## Table of volumes per atom for crystals of space group P3m1 that contain nitrogen

The volumes per atom given here for 7 crystals of space group P3m1 that contain nitrogen are results of SevenNet-l3i5 calculations carried out with SevenNet. The mean atomic mass is not a calculated result but follows from the formula.

```
crystal     mean atomic mass (u)  volume per atom (Å³)
TiMoCN                        42                  10.4
Zr3Hf2TaN6                    75                  11.7
AlGa2N3                       35                  11.4
AlGaIn2N4                     48                  13.6
InBN2                         38                  10.8
HfCr2CN2                      54                   9.9
Al3PN2                        23                  13.3
```

No systematic connection between the volume per atom and the mean atomic mass can be made out from the values listed. The largest volume per atom in the table is found for AlGaIn2N4 (13.6 Å³), the smallest for HfCr2CN2 (9.9 Å³).